Below are the densities of states near the Fermi level of 13 crystals of space group P-3m1. We calculated them with r2SCAN+rVV10, using VASP 6.6.1. The geometries come from an earlier relaxation with PBE. Unlike the other values, the mean atomic mass is simply worked out from the formula.

```
crystal	DOS within 0.2 eV of the Fermi level (states/eV per atom)	mean atomic mass (u)
Ti2CN	0.37	30.4
Al3Ni2	0.24	39.7
AlCo2Si2	0.29	40.2
TiAl3Ni2	0.78	41.0
Zr2TiC3	0.13	44.4
Zr2TaC3	0.23	66.6
SiSn	0.27	73.4
In3Ni2	0.33	92.4
CrAuSe2	0.22	101.7
NiAuSn2	0.44	123.3
CrAuTe2	0.35	126.0
MnCrBi2	0.33	131.2
AuPdSn2	0.33	135.2
```

Sorting by mean atomic mass does not sort by density of states near the Fermi level. In this set they seem unrelated. The highest density of states near the Fermi level belongs to TiAl3Ni2, with 0.78 states/eV per atom. The lowest density of states near the Fermi level belongs to Zr2TiC3, with 0.13 states/eV per atom. Split the table in two. The 4 crystals that contain nickel have a mean density of states near the Fermi level of 0.45 states/eV per atom. The others have a mean of 0.28 states/eV per atom.